# Comparison of crystals of space group P3m1 by calculated elastic constant C33, Young's modulus and minimum optical phonon frequency

Calculations with PET-OMat-S in UPET 0.3.1 were carried out for 19 crystals of space group P3m1. The resulting elastic constant C33, Young's modulus and minimum optical phonon frequency are summarized in the table.

<table>
<tr><th>crystal</th><th>C33 (GPa)</th><th>Young's modulus (GPa)</th><th>min. optical phonon at Γ (cm⁻¹)</th></tr>
<tr><td>Cu2Ag7Sn3</td><td>127.7</td><td>19.4</td><td>10</td></tr>
<tr><td>Si6Ge7Pb2C</td><td>90.6</td><td>59.9</td><td>19</td></tr>
<tr><td>GaInBi2</td><td>62.5</td><td>39.2</td><td>22</td></tr>
<tr><td>AlGa2In3Sb6</td><td>82.7</td><td>53.8</td><td>23</td></tr>
<tr><td>Ga4In2Sb3As3</td><td>98.5</td><td>67.3</td><td>28</td></tr>
<tr><td>BeCd2Te3</td><td>80.5</td><td>42.0</td><td>28</td></tr>
<tr><td>AuPdSn2</td><td>124.1</td><td>41.3</td><td>31</td></tr>
<tr><td>Ga6Sb3As2P</td><td>108.3</td><td>78.6</td><td>32</td></tr>
<tr><td>K3NaAg8</td><td>47.7</td><td>37.8</td><td>39</td></tr>
<tr><td>Si3GeSn2</td><td>87.4</td><td>58.3</td><td>40</td></tr>
<tr><td>CdSnTeSe</td><td>32.2</td><td>22.2</td><td>40</td></tr>
<tr><td>MnCuSe2</td><td>95.8</td><td>20.6</td><td>40</td></tr>
<tr><td>Zn3TeS2</td><td>110.5</td><td>69.4</td><td>43</td></tr>
<tr><td>GaIn2P3</td><td>128.8</td><td>87.8</td><td>50</td></tr>
<tr><td>Nb3WMo2C3</td><td>418.3</td><td>298.6</td><td>56</td></tr>
<tr><td>Hf3W3CN5</td><td>430.8</td><td>313.9</td><td>60</td></tr>
<tr><td>CoSnN2</td><td>215.0</td><td>84.8</td><td>79</td></tr>
<tr><td>ZrMoCN</td><td>485.2</td><td>339.8</td><td>152</td></tr>
<tr><td>Al3CoCu</td><td>259.9</td><td>189.2</td><td>168</td></tr>
</table>

Crystals with a higher minimum optical phonon frequency tend to have a higher Young's modulus as well. An exception to this tendency is provided by MnCuSe2 and Si6Ge7Pb2C: MnCuSe2 has the higher minimum optical phonon frequency of the two (40 cm⁻¹ against 19 cm⁻¹), yet its Young's modulus (20.6 GPa) is lower than that of Si6Ge7Pb2C (59.9 GPa). Averaged over the 3 crystals that contain nitrogen, the minimum optical phonon frequency is 97 cm⁻¹. For the other crystals, the average is 42 cm⁻¹. Values of the minimum optical phonon frequency range from 10 cm⁻¹ for Cu2Ag7Sn3 to 168 cm⁻¹ for Al3CoCu.